We look at 13 crystals of three elements. The table gives their density and maximum atomic spin moment. The values were calculated in VASP with PBEsol.

```
crystal            density (g/cm³)  max. spin moment of an atom (μB)
Fe2CoPd5 (P4/mmm)           10.836                               3.1
TiCu2O4 (spinel)             5.461                               0.6
MnGa2Cu (P4/mmm)             8.281                               2.4
YMnCo (Imma)                 7.400                               2.2
FeCo12Ir (R-3)              10.529                               2.6
NiAuO2 (P6_3/mmc)           10.710                               0.6
Co3RhRu4 (Pmm2)             11.610                               1.0
TaCrN2 (P4/mmm)             11.197                               2.3
MnCdTe2 (Pmmm)               6.971                               4.1
Mn3WO6 (R3)                  6.741                               4.2
Co4PtGe (P-6m2)             11.701                               1.6
V2AlB2 (Cmmm)                4.970                               0.3
Mn2FeCo (P4/mmm)             8.586                               2.3
```

Co4PtGe has the highest density in the table, 11.701 g/cm³. The lowest density belongs to V2AlB2, with 4.970 g/cm³. Compare the maximum atomic spin moment with the density. No clear pattern appears. The mean density is 10.110 g/cm³ for the 6 crystals that contain cobalt. For the others it is 7.762 g/cm³.